The 9 crystals that contain hafnium in the table below are compared by their density of states near the Fermi level, mean nearest-neighbour distance and density, which were computed with VASP 6.6.1 at the r2SCAN level. The mean atomic mass is included for comparison, and it is obtained from the chemical formula rather than from the calculations.

| crystal | mean atomic mass (u) | DOS within 0.2 eV of the Fermi level (states/eV per atom) | mean nearest-neighbour distance (Å) | density (g/cm³) |
|---|---|---|---|---|
| HfV4N5 (I4/m) | 45 | 0.494 | 1.99 | 7.98 |
| HfIn2CdO6 (P-6m2) | 62 | 0.103 | 2.07 | 7.39 |
| Zr3Hf2N5 (I4/mmm) | 70 | 0.313 | 2.26 | 9.83 |
| HfTiSi2Ge2 (C2) | 71 | 0.322 | 2.62 | 7.45 |
| Hf2TiC3 (I4/mmm) | 73 | 0.121 | 2.22 | 10.37 |
| Hf2NbC3 (I4/mmm) | 81 | 0.217 | 2.26 | 11.21 |
| Hf2NbN3 (I4/mmm) | 82 | 0.304 | 2.20 | 12.06 |
| HfPtP2Cl2 (P2/m) | 84 | 0.236 | 2.37 | 6.75 |
| Hf2SeS (Imm2) | 117 | 0.063 | 2.64 | 10.71 |

- The two ends of the range of mean nearest-neighbour distance are Hf2SeS, with the largest mean nearest-neighbour distance of 2.64 Å, and HfV4N5, with the smallest mean nearest-neighbour distance of 1.99 Å.
- The mean nearest-neighbour distance and the mean atomic mass appear to be linked, since a larger mean nearest-neighbour distance generally comes with a higher mean atomic mass in this set.
- When HfTiSi2Ge2 and Hf2NbN3 are compared, the tendency is reversed: HfTiSi2Ge2 has the larger mean nearest-neighbour distance, 2.62 Å against 2.20 Å, yet its mean atomic mass is lower, 71 u against 82 u.
- HfTiSi2Ge2 and Hf2SeS have nearly the same mean nearest-neighbour distance (2.62 Å and 2.64 Å), but their mean atomic mass differs clearly, being 71 u for HfTiSi2Ge2 and 117 u for Hf2SeS.